### The formation energy, density and volume per atom of crystals that contain titanium from calculation

For 8 crystals that contain titanium, the table gives the formation energy, density and volume per atom as calculated with PBEsol in GPAW 26.7.0. The column of mean atomic mass comes from the formula, not from the calculations.

| crystal | structure | formation energy (eV/atom) | mean atomic mass (u) | density (g/cm³) | volume per atom (Å³) |
|---|---|---|---|---|---|
| Rb4TiSe4 | P-43m | -1.164 | 78.4 | 3.69 | 35.31 |
| Hf3Ti2WN6 | C2/m | -1.570 | 74.9 | 11.78 | 10.56 |
| Ti2Ge | Fd-3m | -0.092 | 56.1 | 5.34 | 17.44 |
| HfTi3Si4 | Pmmm | -0.574 | 54.3 | 6.04 | 14.94 |
| TiCo | R-3m | -0.086 | 53.4 | 6.80 | 13.04 |
| Ti3VC4 | Pm-3m | -0.796 | 30.3 | 5.23 | 9.62 |
| MgTiO3 | Pnma | -2.954 | 24.0 | 4.06 | 9.84 |
| MgTiH3 | Cmcm | -0.248 | 15.0 | 2.83 | 8.83 |

Of all entries, TiCo has the highest formation energy and MgTiO3 the lowest formation energy, with -0.086 eV/atom and -2.954 eV/atom. The data show no clear connection between the formation energy and the density.